Below are 16 crystals that contain selenium with their minimum direct gap and density. All values were calculated with r2SCAN in VASP.

| crystal | minimum direct gap (eV) | density (g/cm³) |
|---|---|---|
| Mg5Te3Se2 (Cm) | 2.83 | 3.609 |
| Al2BiSe4 (P4/nnc) | 2.69 | 4.914 |
| Al2CdSe4 (I-4) | 2.66 | 4.392 |
| K6NbPSe8 (R3) | 2.24 | 3.232 |
| Na2YSe2F (Cmmm) | 2.04 | 3.592 |
| Li3AgSe2 (R-3m) | 2.03 | 4.528 |
| Zn6Se5S (Cm) | 1.92 | 5.114 |
| LuAgSe2 (P2_12_12_1) | 1.60 | 7.640 |
| ZrZnCu2Se4 (I-4) | 1.38 | 5.383 |
| AlInCu2Se4 (P-3m1) | 1.16 | 5.032 |
| MgPb2Te2Se (I4mm) | 1.14 | 7.027 |
| ZnCd5Se5S (Cm) | 1.14 | 5.359 |
| ZnCd6Te6Se (Cm) | 1.11 | 5.646 |
| Au2HgSnSe3S (Cm) | 0.65 | 7.526 |
| CdHgSeS (Pmm2) | 0.31 | 6.400 |
| In2CuAgTe2Se2 (C2) | 0.22 | 5.807 |

The density ranges from 3.232 g/cm³ for K6NbPSe8 up to 7.640 g/cm³ for LuAgSe2. The table suggests that the density tends to be lower in crystals whose minimum direct gap is larger, at least as a rule. LuAgSe2 has a larger minimum direct gap than ZnCd6Te6Se (1.60 eV against 1.11 eV), but its density, 7.640 g/cm³, is higher than that of ZnCd6Te6Se, 5.646 g/cm³. AlInCu2Se4 and MgPb2Te2Se have almost the same minimum direct gap (1.16 eV and 1.14 eV), but their density differs clearly (5.032 g/cm³ against 7.027 g/cm³).